**A survey of Young's modulus and formation energy in crystals that contain cadmium**

This table gathers the Young's modulus and formation energy of 9 crystals that contain cadmium, all computed at the HSE06 level with the unnamed plane-wave code. A calculation of this type cannot establish that a crystal can be made, and some of those considered here are so far known only from theory.

| crystal | structure | Young's modulus (GPa) | formation energy (eV/atom) |
|---|---|---|---|
| Mg2Cd2Te3S | Cm | 41.19 | -0.897 |
| Mg2Cd2TeS3 | Cm | 48.58 | -1.055 |
| Cd2Si | antifluorite | 63.54 | 0.212 |
| CdPb5S6 | C2/m | 69.72 | -0.572 |
| GaCdCuS3 | Cm | 73.09 | -0.714 |
| CdPb3S4 | Pm-3m | 80.87 | -0.533 |
| CdGeSe2 | P4/mmm | 93.89 | -0.380 |
| Y3CdN | Pm-3m | 161.91 | -0.974 |
| ZnCdSn2O6 | R3 | 216.86 | -1.496 |

The highest formation energy in the table belongs to Cd2Si (0.212 eV/atom), the lowest to ZnCdSn2O6 (-1.496 eV/atom). In this table, the Young's modulus and the formation energy show no clear relation to each other.